### Crystals of space group R-3m that contain sulfur and their minimum direct gap and density

Here we have 13 crystals of space group R-3m that contain sulfur, and for each one the table lists the minimum direct gap and density, which we calculated with PBE in Quantum ESPRESSO 7.5.

| crystal | minimum direct gap (eV) | density (g/cm³) |
|---|---|---|
| K2Al2SO3 | 2.902 | 2.189 |
| MgS2 | 1.018 | 2.336 |
| Mg6ZnS7 | 2.231 | 2.923 |
| Cs2Sc2SO3 | 2.996 | 3.277 |
| Cs2Al2SO3 | 3.537 | 3.954 |
| MgCdS2 | 1.533 | 4.296 |
| Cs2Ga2SO3 | 1.932 | 4.399 |
| KBiS2 | 1.776 | 4.673 |
| RbBiS2 | 1.734 | 5.047 |
| Al2Tl2SO3 | 1.917 | 5.590 |
| ZnPbS2 | 0.912 | 6.536 |
| SnPb4Se3S2 | 0.256 | 7.314 |
| Pb5SeS4 | 0.475 | 7.478 |

There's a tendency here in the other direction. Where the density is higher, the minimum direct gap is usually smaller. Not every crystal fits, though. Cs2Ga2SO3 has a density of 4.399 g/cm³ against 2.336 g/cm³ for MgS2, but its minimum direct gap, at 1.932 eV, is larger than the 1.018 eV of MgS2. The 3 crystals that contain lead have a mean density of 7.109 g/cm³, and the rest have one of 3.868 g/cm³.